# Table of net spin moment per atom, density and volume per atom for crystals of space group Immm

Each row gives net spin moment per atom, density and volume per atom for one of 13 crystals of space group Immm. The numbers were calculated with PBEsol, using the unnamed plane-wave code.

| crystal | net moment per atom (μB) | density (g/cm³) | volume per atom (Å³) |
|---|---|---|---|
| Hf2TiSe6 | 0.065 | 7.509 | 21.6 |
| V3GeS8 | 0.116 | 3.756 | 17.8 |
| Sr2MnO3 | 0.531 | 5.411 | 14.2 |
| Th2MnN3 | 0.000 | 11.184 | 13.9 |
| Mn5CoSi6 | 0.658 | 5.302 | 13.1 |
| NaCr2CuF8 | 0.500 | 3.829 | 12.4 |
| Ni2Pt | 0.562 | 14.305 | 12.1 |
| HfVSn2O8 | 0.083 | 7.052 | 11.7 |
| Fe2Ni | 1.907 | 8.567 | 11.0 |
| VCo2 | 0.426 | 8.583 | 10.9 |
| NbVIr2O8 | 0.068 | 8.528 | 10.6 |
| Ti3VO8 | 0.083 | 4.393 | 10.2 |
| Ti2CrN3 | 0.303 | 5.838 | 9.0 |

Of all entries, Ni2Pt has the highest density, 14.305 g/cm³. V3GeS8 has the lowest one, 3.756 g/cm³. Knowing the volume per atom tells little about the density here. Mean atomic mass divided by volume per atom gives the density. In u and Å³, this ratio still needs a factor of 1.6605. The result is then in g/cm³.